### Table of maximum shift of a host atom and outward shift of the neighbours, point defects in crystals that contain carbon

This table holds calculated maximum shift of a host atom and outward shift of the neighbours for 16 point defects in crystals that contain carbon. The method was SevenNet-0, and the program was SevenNet.

```
crystal     crystal structure                                             defect  max. shift of a host atom (Å)  mean outward shift of neighbours (Å)
Zr3CN2                  P-3m1                        N vacancy, cell of 23 atoms                          0.044                                  0.04
YNi2B2C                I4/mmm                        B vacancy, cell of 29 atoms                          0.051                                  0.02
Sc2CO                    R-3m                        C vacancy, cell of 27 atoms                          0.064                                  0.06
Hf3TaNb2C6              P-3m1         Hf vacancy (site 2 of 2), cell of 35 atoms                          0.073                                  0.07
LiBC5                    Amm2    B-on-C antisite (site 1 of 3), cell of 28 atoms                          0.075                                  0.06
TaNbCN                    R3m                        N vacancy, cell of 27 atoms                          0.077                                 -0.05
HfNb3Al2C2               P3m1                Nb-on-Hf antisite, cell of 32 atoms                          0.097                                 -0.02
Ti3CN2                  P-3m1         Ti vacancy (site 1 of 3), cell of 47 atoms                          0.103                                  0.06
Ta2VC3                 I4/mmm                        V vacancy, cell of 29 atoms                          0.112                                  0.10
MoSiC2                   P3m1         Mo vacancy (site 1 of 2), cell of 31 atoms                          0.119                                  0.02
Nb2CS                P6_3/mmc                        S vacancy, cell of 31 atoms                          0.139                                 -0.11
MgTiCo6C2              P4/mmm                Ti-on-Mg antisite, cell of 40 atoms                          0.149                                 -0.09
NbWC2                   P-6m2                 W-on-Nb antisite, cell of 32 atoms                          0.164                                 -0.03
TiSiC2                   P3m1  Si-on-Ti antisite (site 2 of 2), cell of 32 atoms                          0.204                                 -0.13
CrMoC2               P6_3/mmc                        C vacancy, cell of 31 atoms                          0.243                                  0.08
Si5SnC6                    R3          C vacancy (site 3 of 4), cell of 23 atoms                          0.459                                  0.16
```

The maximum shift of a host atom is largest for the C vacancy in Si5SnC6 and smallest for the N vacancy in Zr3CN2. The two values are 0.459 Å and 0.044 Å. The maximum shift of a host atom gives no useful guide to the outward shift of the neighbours for these crystals. Group 1: the 3 crystals that contain silicon, mean maximum shift of a host atom 0.261 Å. Group 2: all others, mean maximum shift of a host atom 0.107 Å.